## Calculated maximum atomic spin moment and band gap of crystals that contain barium

Below are calculated values for 6 crystals that contain barium. The table gives the maximum atomic spin moment and band gap, computed with optB88-vdW in SIESTA 5.4.2. Before these calculations, the structures had been relaxed with PBE. Unlike the other columns, the mean atomic mass was not calculated. It is taken from the formula. Not every crystal here is known to exist. Some are only hypothetical, and the calculations cannot tell which can be made.

| crystal | structure | mean atomic mass (u) | max. spin moment of an atom (μB) | band gap (eV) |
|---|---|---|---|---|
| BaMnF4 | Cmc2_1 | 45 | 4.61 | 2.0 |
| Ba2TaFeO6 | Fm-3m | 61 | 3.95 | 0.2 |
| BaCrSb2 | I4/mmm | 108 | 3.30 | 0.0 |
| BaNiF4 | Cmc2_1 | 45 | 1.69 | 0.9 |
| Ba2ZrRuO6 | Fm-3m | 56 | 1.33 | 0.0 |
| Ba2TaRuO6 | Fm-3m | 65 | 0.71 | 0.0 |

At the top of the range in maximum atomic spin moment is BaMnF4, with 4.61 μB. At the bottom is Ba2TaRuO6, with 0.71 μB. In general, a larger band gap goes with a larger maximum atomic spin moment. Compare BaNiF4 with Ba2TaFeO6. The band gap is 0.9 eV for BaNiF4 and 0.2 eV for Ba2TaFeO6. The maximum atomic spin moment is 1.69 μB for BaNiF4 and 3.95 μB for Ba2TaFeO6, so it is smaller for the crystal with the larger band gap.